### Change in volume per atom, maximum gap near the Fermi level and distance to the site's neighbours of selected point defects in crystals that contain mercury

Using PBE within VASP 6.6.1, we calculated the change in volume per atom, maximum gap near the Fermi level and distance to the site's neighbours of 9 point defects in crystals that contain mercury. The results are collected in the table.

```
crystal,crystal structure,defect,change in volume (%),max. gap near the Fermi level (eV),mean distance to neighbours (Å)
BaHgGeSe4,Ama2,"Si-doped, cell of 28 atoms",-0.6,1.38,2.3100
CsHgF3,cubic perovskite,"Ca-doped, cell of 35 atoms",-0.9,1.21,2.2763
Zn3HgSe2S2,Cm,16.7% Al,2.2,0.75,2.3643
Zn5Hg3S8,P3m1,"Pb-doped, cell of 48 atoms",1.1,0.72,2.7734
Zn2Cd2HgS5,R3m,"Se-doped, cell of 30 atoms",0.9,0.64,2.5699
MnHgTe2,P-4m2,"In-doped, cell of 32 atoms",0.7,0.56,2.8909
MgHgSe2,R3m,7.14% As,-0.1,0.27,2.5829
HgTe,P3_221,"Ga-doped, cell of 24 atoms",-2.7,0.24,2.6761
CdHgTeS,P2,"Bi-doped, cell of 24 atoms",0.2,0.23,2.9668
```

The distance to the site's neighbours ranges from 2.2763 Å for Ca-doped CsHgF3 to 2.9668 Å for Bi-doped CdHgTeS. The data indicate an inverse tendency: where the maximum gap near the Fermi level is larger, the distance to the site's neighbours is mostly smaller. A counterexample is given by Pb-doped Zn5Hg3S8 and MgHgSe2 with 7.14% As. With a maximum gap near the Fermi level of 0.72 eV, Pb-doped Zn5Hg3S8 exceeds MgHgSe2 with 7.14% As (0.27 eV) in this respect, but its distance to the site's neighbours, 2.7734 Å, is larger than the 2.5829 Å found for MgHgSe2 with 7.14% As. A comparable exception arises for In-doped MnHgTe2 and Ga-doped HgTe. The larger maximum gap near the Fermi level belongs to In-doped MnHgTe2 (0.56 eV, compared with 0.24 eV for Ga-doped HgTe), but the distance to the site's neighbours of In-doped MnHgTe2, 2.8909 Å, is larger than that of Ga-doped HgTe, 2.6761 Å. Averaged over the 3 crystals that contain tellurium, the distance to the site's neighbours is 2.8446 Å. The other crystals average 2.4795 Å.